We calculated the band gap, mean nearest-neighbour distance, density and lattice parameter b of 6 crystals of space group Pmma that contain zinc with r2SCAN, using the unnamed plane-wave code, and the results are collected in the table.

| crystal | band gap (eV) | mean nearest-neighbour distance (Å) | density (g/cm³) | b (Å) |
|---|---|---|---|---|
| ZnPb | 0.0 | 2.8056 | 9.22 | 3.8379 |
| ZnCdPbO4 | 0.3 | 2.0623 | 7.86 | 3.3703 |
| ZnCdSnO4 | 1.1 | 2.0303 | 6.67 | 3.2523 |
| MgZn | 0.0 | 2.8087 | 4.30 | 3.0886 |
| ThLaZn4 | 0.0 | 2.8103 | 7.97 | 3.6350 |
| ZnCdGeO4 | 1.3 | 1.9457 | 6.39 | 3.0909 |

Every crystal here holds the same place in the ranking by density as in the ranking by lattice parameter b. If we separate out the 3 crystals that contain cadmium, their mean lattice parameter b is 3.2378 Å, against 3.5205 Å for the rest.